# Point defects in crystals that contain tellurium: distance to the site's neighbours and change in volume per atom

We calculated the distance to the site's neighbours and change in volume per atom of 20 point defects in crystals that contain tellurium. The method was PBEsol. The program was VASP 6.6.1. The results are collected in the table below.

| crystal | crystal structure | defect | mean distance to neighbours (Å) | change in volume (%) |
|---|---|---|---|---|
| Re3MoTe4S4 | R3m | Cl-doped, cell of 24 atoms | 2.39 | -0.02 |
| MgZn3Te4 | Amm2 | 6.25% Sb, −0.75% biaxial strain in the (001) plane | 2.63 | 0.26 |
| PdTe2 | CdI2 type | 25% Mo, −1% biaxial strain in the (0001) plane | 2.69 | 3.52 |
| ZnAg2SnTe4 | I-4 | Ga-doped, cell of 32 atoms | 2.64 | -1.68 |
| Cd3TeSeS | P3m1 | 25% P | 2.55 | -2.83 |
| PtTe | R-3m | P-doped, +1% biaxial strain in the (0001) plane, cell of 28 atoms | 2.29 | -0.35 |
| ZrSn3Te8 | R-3m | 12.5% As | 2.72 | -2.58 |
| MgCdHgTe3 | P3m1 | 16.7% Cu | 2.57 | -2.07 |
| CdTe | zinc blende | Se-doped, cell of 32 atoms | 2.67 | -1.16 |
| Ge4Te3S | Pm | 16.7% As | 2.83 | -4.23 |
| SnTe | Immm | Al-doped, −2% biaxial strain in the (110) plane, cell of 32 atoms | 2.98 | -0.79 |
| Zn2TeSe | P-4m2 | Bi-doped, cell of 32 atoms | 2.62 | 0.40 |
| ZnCdTe2 | P3m1 | Sb-doped, cell of 36 atoms | 2.72 | -0.42 |
| TeSe | C2 | 5.56% Bi | 2.79 | 0.60 |
| MgTe | wurtzite | 6.25% Be | 2.48 | -2.51 |
| Zn4TeSe2S | Pmm2 | I-doped, cell of 32 atoms | 2.78 | 1.42 |
| Cd2TeSe | P3m1 | Bi-doped, cell of 36 atoms | 2.82 | 0.30 |
| Mg2Cd2Te3Se | R3m | Bi-doped, cell of 32 atoms | 2.83 | 0.32 |
| ZnTe | P6_422 | 8.33% Bi | 2.67 | 0.51 |
| HfCu2Te3 | C2/m | Zn-doped, cell of 24 atoms | 2.80 | 0.91 |

Does the distance to the site's neighbours depend on the change in volume per atom here? The table gives no clear sign of it. Let us start with the change in volume per atom. PdTe2 with 25% Mo has the largest change in volume per atom in the table, at 3.52 %. Ge4Te3S with 16.7% As has the smallest, at -4.23 %.